### Results for point defects in crystals that contain cadmium: maximum atomic spin moment and gap between filled and empty levels

We ran PBE+D3(BJ) calculations in CP2K 2026.2 for 7 point defects in crystals that contain cadmium. The table gives the resulting maximum atomic spin moment and gap between filled and empty levels for each of them. The structures used here come from an earlier relaxation with PBE.

```json
[
  {"crystal": "ZnCdTeSe", "crystal structure": "P3m1", "defect": "Cd-on-Te antisite, cell of 36 atoms", "max. spin moment of an atom (μB)": 0.000, "gap between filled and empty levels (eV)": 0.00},
  {"crystal": "CdSnF6", "crystal structure": "R-3", "defect": "Bi-doped, +3% biaxial strain in the (0001) plane, cell of 32 atoms", "max. spin moment of an atom (μB)": 0.315, "gap between filled and empty levels (eV)": 0.39},
  {"crystal": "MgZnCdO3", "crystal structure": "Imm2", "defect": "Cu-doped, cell of 30 atoms", "max. spin moment of an atom (μB)": 0.709, "gap between filled and empty levels (eV)": 0.50},
  {"crystal": "K2CdSiSe4", "crystal structure": "I-4", "defect": "Bi-doped, cell of 32 atoms", "max. spin moment of an atom (μB)": 0.860, "gap between filled and empty levels (eV)": 0.70},
  {"crystal": "ZnIn4CdO8", "crystal structure": "F-43m", "defect": "Zn-on-In antisite, cell of 28 atoms", "max. spin moment of an atom (μB)": 0.159, "gap between filled and empty levels (eV)": 0.00},
  {"crystal": "CsCdF3", "crystal structure": "cubic perovskite", "defect": "Cd vacancy, cell of 34 atoms", "max. spin moment of an atom (μB)": 0.126, "gap between filled and empty levels (eV)": 0.00},
  {"crystal": "ZnCd5Se5S", "crystal structure": "P3m1", "defect": "Zn-on-Se antisite (site 2 of 5), cell of 36 atoms", "max. spin moment of an atom (μB)": 0.000, "gap between filled and empty levels (eV)": 0.00}
]
```

On the whole, a larger gap between filled and empty levels tends to come with a larger maximum atomic spin moment.